**Formation energy, mean nearest-neighbour distance and effective hole mass of crystals of space group R3c**

The table below gathers 6 crystals of space group R3c and gives their formation energy, mean nearest-neighbour distance and effective hole mass, all calculated with LAK in VASP 6.6.1.

| crystal | formation energy (eV/atom) | mean nearest-neighbour distance (Å) | hole mass (mₑ) |
|---|---|---|---|
| CsPbF3 | -2.867 | 2.505 | 0.7 |
| CsSnF3 | -2.791 | 2.287 | 1.3 |
| CsGeF3 | -2.716 | 2.114 | 1.2 |
| ScInO3 | -2.924 | 2.102 | 2.0 |
| AlInO3 | -2.604 | 1.939 | 2.8 |
| KSn4P3O12 | -2.198 | 1.718 | 2.1 |

At one end of the range stands AlInO3, whose effective hole mass of 2.8 mₑ is the largest here. At the other end is CsPbF3, with 0.7 mₑ. In most cases, the crystals with the larger effective hole mass turn out to be the ones with the smaller mean nearest-neighbour distance.

Not every crystal follows suit. Although CsSnF3 exceeds CsGeF3 in effective hole mass, with 1.3 mₑ against 1.2 mₑ, its mean nearest-neighbour distance of 2.287 Å is larger than that of CsGeF3, which is 2.114 Å. Replacing a single element with the next one down its group does not change the effective hole mass in one consistent direction: CsGeF3 1.2 mₑ, CsSnF3 1.3 mₑ, CsPbF3 0.7 mₑ.